Band gaps of crystals of space group Pm-3m

This entry gives band gaps for 14 crystals of space group Pm-3m. The values come from HSE06+D3(BJ) calculations in VASP. The calculations use structures relaxed beforehand with PBEsol. The mean atomic mass is given for reference. It follows directly from the formula.

```
crystal	band gap (eV)	mean atomic mass (u)
NaLi3F4	10.19	14.98
Li8SeO3	4.04	15.21
Na3LiF4	8.87	18.99
Li8SeS3	4.01	19.22
Li8Se3O	3.42	25.70
Li8Se3S	3.85	27.04
Ca4SO3	4.28	30.05
Ca4S3O	3.41	34.06
Ca3SbN	1.08	51.20
Na3AuO	1.80	56.39
Ca3SbAs	1.07	63.38
K3AuO	1.47	66.05
Sr4TeS3	3.01	71.78
Sr3SbN	0.93	79.73
```

The largest band gap is that of NaLi3F4, at 10.19 eV. The smallest band gap is that of Sr3SbN, at 0.93 eV. The band gap mostly runs against the mean atomic mass. A higher mean atomic mass tends to mean a smaller band gap. Compare Sr4TeS3 with Ca3SbN. Sr4TeS3 has the higher mean atomic mass (71.78 u against 51.20 u), but its band gap is larger (3.01 eV against 1.08 eV). Ca4SO3 and Li8SeS3 also break the trend. Ca4SO3 has the higher mean atomic mass (30.05 u against 19.22 u), but its band gap of 4.28 eV is larger than the 4.01 eV of Li8SeS3. Crystals that contain sodium number 3. On average their band gap is 6.95 eV. For the remaining crystals it is 2.78 eV.